## Crystals of space group Pmmm and their Poisson's ratio and mean nearest-neighbour distance

The table lists 11 crystals of space group Pmmm together with their Poisson's ratio and mean nearest-neighbour distance, as calculated with SevenNet-l3i5 in SevenNet 0.13.0.

| crystal | Poisson's ratio | mean nearest-neighbour distance (Å) |
|---|---|---|
| SiGeSn2O8 | 0.2752 | 1.8991 |
| CoNiPt2 | 0.3180 | 2.6513 |
| Mn3Fe9Co4 | 0.3397 | 2.4441 |
| CoNiIrW | 0.3415 | 2.5706 |
| TiCoNiIr | 0.3493 | 2.5993 |
| Ti2CoCu2Pt2Ru | 0.3757 | 2.6108 |
| AlCuAgPt | 0.3799 | 2.6433 |
| NiPdPt2 | 0.3818 | 2.6961 |
| TiTaAl2 | 0.3939 | 2.8164 |
| InCuAgPt | 0.3996 | 2.8058 |
| GaCuAgPt | 0.4017 | 2.6568 |

Of the crystals in the table, GaCuAgPt has the highest Poisson's ratio, at 0.4017, and SiGeSn2O8 the lowest, at 0.2752. On the whole, the Poisson's ratio follows the mean nearest-neighbour distance upward, although some crystals may not fit the trend. Compare CoNiPt2 with TiCoNiIr. The mean nearest-neighbour distance is larger for CoNiPt2 (2.6513 Å against 2.5993 Å), but the Poisson's ratio of CoNiPt2 is lower (0.3180 against 0.3493). Along AlCuAgPt 0.3799, GaCuAgPt 0.4017, InCuAgPt 0.3996, where only one element moves down its group, the Poisson's ratio shows no steady trend.